Summary of volume per atom, density and minimum direct gap for crystals that contain tin

For 11 crystals that contain tin, the volume per atom, density and minimum direct gap were calculated in CP2K 2026.2 with PBE, and the table collects the results.

```json
[
  {"crystal": "CsSnI2Cl (P4/mmm)", "volume per atom (Å³)": 45.6, "density (g/cm³)": 3.9, "minimum direct gap (eV)": 0.500},
  {"crystal": "Cs2SnPbCl6 (P4/mmm)", "volume per atom (Å³)": 37.3, "density (g/cm³)": 3.6, "minimum direct gap (eV)": 1.451},
  {"crystal": "SiSn (P6_3mc)", "volume per atom (Å³)": 28.2, "density (g/cm³)": 4.3, "minimum direct gap (eV)": 0.347},
  {"crystal": "Si5Sn (P3m1)", "volume per atom (Å³)": 22.8, "density (g/cm³)": 3.1, "minimum direct gap (eV)": 0.354},
  {"crystal": "ZrSnPb2O6 (I4/m)", "volume per atom (Å³)": 14.4, "density (g/cm³)": 8.3, "minimum direct gap (eV)": 2.298},
  {"crystal": "Hf2SnPbO6 (P4/mmm)", "volume per atom (Å³)": 14.1, "density (g/cm³)": 9.2, "minimum direct gap (eV)": 2.022},
  {"crystal": "CaHf2SnO6 (Amm2)", "volume per atom (Å³)": 13.8, "density (g/cm³)": 7.4, "minimum direct gap (eV)": 3.071},
  {"crystal": "ScTaSn2O6 (P4/mmm)", "volume per atom (Å³)": 13.5, "density (g/cm³)": 6.9, "minimum direct gap (eV)": 1.673},
  {"crystal": "Sr2TiSnO6 (P4mm)", "volume per atom (Å³)": 13.4, "density (g/cm³)": 5.4, "minimum direct gap (eV)": 3.108},
  {"crystal": "HfGe2SnO8 (P2/m)", "volume per atom (Å³)": 11.3, "density (g/cm³)": 7.0, "minimum direct gap (eV)": 0.962},
  {"crystal": "ZrSi2SnO8 (Pm)", "volume per atom (Å³)": 10.5, "density (g/cm³)": 5.2, "minimum direct gap (eV)": 1.809}
]
```

The density ranged from 3.1 g/cm³ for Si5Sn to 9.2 g/cm³ for Hf2SnPbO6. Where the minimum direct gap was larger, the density was usually higher too. One exception was Sr2TiSnO6: its minimum direct gap was larger than that of Hf2SnPbO6 (3.108 eV against 2.022 eV), yet its density was lower (5.4 g/cm³ against 9.2 g/cm³). The tendency also failed for ZrSi2SnO8 and HfGe2SnO8. Here ZrSi2SnO8 was the crystal with the larger minimum direct gap, 1.809 eV compared with 0.962 eV, and still its density was lower than that of HfGe2SnO8: 5.2 g/cm³ against 7.0 g/cm³.